For 10 crystals that contain arsenic, the minimum optical phonon frequency, Young's modulus and Debye temperature were calculated with PET-OMat-S using UPET, and the results are collected in the following table.

```
crystal        structure  min. optical phonon at Γ (cm⁻¹)  Young's modulus (GPa)  elastic Debye temperature (K)
V4MoAs4C            P3m1                               81                    250                          509.7
Al3Ga2As5            R3m                               44                     99                          354.9
Al8GaInAs10           Cm                               47                     95                          353.7
Ni2PbAs2H2O10       C2/m                               70                     92                          376.9
Al4SbAs2P          P-42m                               81                     92                          368.7
Al2In3As4P            Cm                               50                     79                          290.7
In4SbAsP2             Cm                               37                     64                          239.2
Ga5BSb5As           Pmm2                               27                     63                          236.3
Bi3As                 Cm                               49                     39                          135.0
TaGaCd2As4          Pmm2                               34                     38                          170.5
```

Averaged over the 4 crystals that contain gallium, the minimum optical phonon frequency is 38 cm⁻¹. For the remaining crystals the mean is 61 cm⁻¹. A tendency can be seen for the Debye temperature to be higher in crystals whose minimum optical phonon frequency is higher. Against this trend, Bi3As has a higher minimum optical phonon frequency than In4SbAsP2 (49 cm⁻¹ and 37 cm⁻¹), but a Debye temperature that is lower, 135.0 K as opposed to 239.2 K.